**Crystals of space group P6/mmm that contain aluminium: lattice parameter a and density**

Below are calculated lattice parameter a and density for 6 crystals of space group P6/mmm that contain aluminium. Method: PBE, program: Quantum ESPRESSO.

```
crystal   a (Å)  density (g/cm³)
Al       4.6424            2.611
AlP2     4.0951            3.106
AlB2     3.0070            3.139
VAl2     4.3764            3.933
ZrAl2    4.4197            4.437
TaAl2    4.5039            7.964
```

Al has the largest lattice parameter a in the table at 4.6424 Å, and AlB2 the smallest at 3.0070 Å. I don't see any clear relation between lattice parameter a and density in this table.